The 21 crystals that contain bromine in the table below are compared by their band gaps, which were computed with FLEUR MaX-R8.1 at the LDA level. The crystal structures used here had already been relaxed with PBEsol before these calculations were carried out. Unlike the other columns, the mean atomic mass was not calculated but taken from the formula of each crystal. Compared with measurements, band gaps obtained with LDA are generally too small.

<table>
<tr><th>crystal</th><th>structure</th><th>band gap (eV)</th><th>mean atomic mass (u)</th></tr>
<tr><td>Li2PdBr4</td><td>P4/mmm</td><td>0.4</td><td>62.8</td></tr>
<tr><td>SrCaPBr</td><td>P4/mmm</td><td>0.0</td><td>59.6</td></tr>
<tr><td>TlPbBr3</td><td>cubic perovskite</td><td>1.3</td><td>130.3</td></tr>
<tr><td>AgBr</td><td>rock salt</td><td>0.4</td><td>93.9</td></tr>
<tr><td>K3BaSe2Br</td><td>P4/mmm</td><td>0.8</td><td>70.4</td></tr>
<tr><td>Cs2CdHgBr6</td><td>P-3m1</td><td>1.7</td><td>105.8</td></tr>
<tr><td>Rb4PBr</td><td>P-6m2</td><td>0.0</td><td>75.5</td></tr>
<tr><td>Cs2SnBr6</td><td>Fm-3m</td><td>1.1</td><td>96.0</td></tr>
<tr><td>Cs6Br4O</td><td>R-3c</td><td>1.9</td><td>103.0</td></tr>
<tr><td>PbBr2</td><td>rutile</td><td>2.3</td><td>122.3</td></tr>
<tr><td>Ti2BrNF2</td><td>Pmmm</td><td>0.0</td><td>37.9</td></tr>
<tr><td>CsPbI2Br</td><td>P4/mmm</td><td>1.2</td><td>134.8</td></tr>
<tr><td>LuBrO</td><td>P4/nmm</td><td>4.1</td><td>90.3</td></tr>
<tr><td>Sr2BrN</td><td>R-3m</td><td>1.8</td><td>67.3</td></tr>
<tr><td>Na3BrCl2</td><td>Immm</td><td>4.2</td><td>36.6</td></tr>
<tr><td>Na2BrCl</td><td>P4/mmm</td><td>4.3</td><td>40.3</td></tr>
<tr><td>RbBr</td><td>rock salt</td><td>4.0</td><td>82.7</td></tr>
<tr><td>NdBi2BrO4</td><td>P4/mmm</td><td>0.0</td><td>88.3</td></tr>
<tr><td>Cs3I2Br</td><td>P4/mmm</td><td>3.6</td><td>122.1</td></tr>
<tr><td>Sn2Pb2P2BrCl</td><td>P2/m</td><td>0.0</td><td>103.6</td></tr>
<tr><td>NaBr</td><td>rock salt</td><td>3.8</td><td>51.4</td></tr>
</table>

In terms of mean atomic mass, Cs6Br4O and Sn2Pb2P2BrCl are almost the same (103.0 u against 103.6 u), whereas their band gap is clearly different (1.9 eV against 0.0 eV). There is no clear link between the mean atomic mass and the band gap in the data collected here.